This section turns to 6 crystals with the fluorite structure, whose lattice parameter a and band gap were computed with r2SCAN+D3(BJ) as implemented in GPAW 26.7.0 and are listed in the table that follows.

| crystal | a (Å) | band gap (eV) |
|---|---|---|
| BaCl2 | 7.3082 | 6.05 |
| ZrSe2 | 6.5456 | 0.00 |
| BaF2 | 6.1814 | 7.40 |
| CuCl2 | 6.1015 | 0.00 |
| SrF2 | 5.7610 | 7.68 |
| CaF2 | 5.4265 | 8.06 |

Each step down the group in the series CaF2 8.06 eV, SrF2 7.68 eV, BaF2 7.40 eV brings a decrease in the band gap. Looking across the table, the band gap is mostly smaller where the lattice parameter a is larger, even if this does not hold for every pair of crystals. BaCl2 runs against this tendency: its lattice parameter a of 7.3082 Å is larger than that of CuCl2 (6.1015 Å), yet its band gap, 6.05 eV, is larger than the 0.00 eV found for CuCl2. The mean band gap is 7.71 eV among the 3 crystals that contain fluorine and 2.02 eV among those that do not.